The table lists elastic constant C13 and bulk modulus for 8 crystals of three elements, calculated with GFN1-xTB in tblite. Mean atomic mass is listed for reference. It is determined by the formula and not by the calculations.

```
crystal	C13 (GPa)	mean atomic mass (u)	bulk modulus (GPa)
ScGa3O6 (R3)	70	35.01	127.0
ZnPb3Se4 (R-3m)	64	125.36	76.0
Be4CdTe5 (I-4m2)	55	78.65	75.6
Al6AsP5 (P-4m2)	54	32.64	69.5
Si5Ge4Sn3 (P3m1)	39	65.59	63.9
Ga4BAs5 (R3m)	38	66.43	67.9
Ga5In2As7 (R3m)	37	78.76	58.3
Ga5As2P3 (R3m)	34	59.14	63.9
```

The data show a tendency for a higher bulk modulus to go with a higher elastic constant C13. Ga4BAs5 and Si5Ge4Sn3 deviate from this tendency. Ga4BAs5 has the higher bulk modulus of the two (67.9 GPa against 63.9 GPa), yet its elastic constant C13 is lower than that of Si5Ge4Sn3 (38 GPa against 39 GPa). The largest value of elastic constant C13 is found for ScGa3O6, the smallest for Ga5As2P3. The two values are 70 GPa and 34 GPa. Splitting the table into the 4 crystals that contain arsenic and the remainder gives mean elastic constants C13 of 41 GPa and 57 GPa, respectively.